# Point defects in crystals that contain tungsten compared by density of states near the Fermi level and change in volume per atom

Below are the density of states near the Fermi level and change in volume per atom of 9 point defects in crystals that contain tungsten, all calculated in VASP 6.6.1 at the PBEsol level.

```
crystal    crystal structure                                          defect  DOS within 0.4 eV of the Fermi level (states/eV per atom)  change in volume (%)
ZrWN2                    P-6                                        16.7% Hf                                                       0.16                −0.212
Al5CuWMo              P4/mmm                                           5% Ge                                                       0.21                −0.042
W3Mo                    Cmmm                                        16.7% Zr                                                       0.58                 3.264
WMoSi2Ge2               P4mm                      Cr-doped, cell of 24 atoms                                                       0.20                −1.224
WMo3                    Immm                                        16.7% Ta                                                       0.51                 1.562
W3Mo2P3C2               P3m1                                        16.7% Ta                                                       0.35                 0.617
WB2                 P6_3/mmc                                         4.17% O                                                       0.30                 1.417
W2MoN3                  Amm2  16.7% P, +1% biaxial strain in the (001) plane                                                       0.51                 5.000
Ti3Al11W2               P4mm                                        9.09% Sn                                                       0.47                 2.806
```

Broadly, change in volume per atom and density of states near the Fermi level rise together, so a larger change in volume per atom usually means a higher density of states near the Fermi level. ZrWN2 with 16.7% Hf goes against this: its change in volume per atom is larger than that of Cr-doped WMoSi2Ge2 (−0.212 % against −1.224 %), yet its density of states near the Fermi level is lower (0.16 states/eV per atom against 0.20 states/eV per atom). The highest density of states near the Fermi level belongs to W3Mo with 16.7% Zr (0.58 states/eV per atom), the lowest to ZrWN2 with 16.7% Hf (0.16 states/eV per atom).